**Debye temperature and bulk modulus across crystals of space group R3m that contain oxygen**

The following table gives Debye temperature and bulk modulus for 17 crystals of space group R3m that contain oxygen. The values were obtained from MACE-MPA-0 calculations performed with MACE.

| crystal | elastic Debye temperature (K) | bulk modulus (GPa) |
|---|---|---|
| ZrHf2NbO8 | 504.58 | 259.3 |
| ZnAlGa3CdO8 | 498.61 | 161.2 |
| LaScCO | 439.27 | 112.4 |
| ScZnInO4 | 438.20 | 134.8 |
| LaYCO | 429.48 | 130.0 |
| Cr3PO7 | 422.30 | 141.1 |
| BaTiO3 | 407.89 | 102.8 |
| AlCuO2 | 402.75 | 111.5 |
| HfSnO3 | 359.08 | 125.0 |
| RbLiTaNbO6 | 357.46 | 110.4 |
| MgRh4O8 | 321.34 | 113.5 |
| CaMgPt3O8 | 320.70 | 118.6 |
| CaZnPt3O8 | 284.52 | 119.5 |
| EuGdO2 | 269.01 | 74.8 |
| CaPt3PbO8 | 254.07 | 106.8 |
| MgCd4O5 | 253.96 | 91.7 |
| CuAg3SO | 117.13 | 60.3 |

As a rule, though not without exception, the crystals with a higher Debye temperature also show a higher bulk modulus. BaTiO3 and CaZnPt3O8 run against this tendency. The Debye temperature of BaTiO3 is higher (407.89 K against 284.52 K), yet its bulk modulus is lower (102.8 GPa against 119.5 GPa).

LaScCO and HfSnO3 also do not follow the trend. The Debye temperature is higher for LaScCO (439.27 K) than for HfSnO3 (359.08 K), while the bulk modulus of LaScCO (112.4 GPa) is lower than that of HfSnO3 (125.0 GPa). ZrHf2NbO8 and ZnAlGa3CdO8 have nearly the same Debye temperature (504.58 K and 498.61 K) but clearly different values of bulk modulus (259.3 GPa and 161.2 GPa). Of all entries, the bulk modulus is highest for ZrHf2NbO8, at 259.3 GPa, and lowest for CuAg3SO, at 60.3 GPa.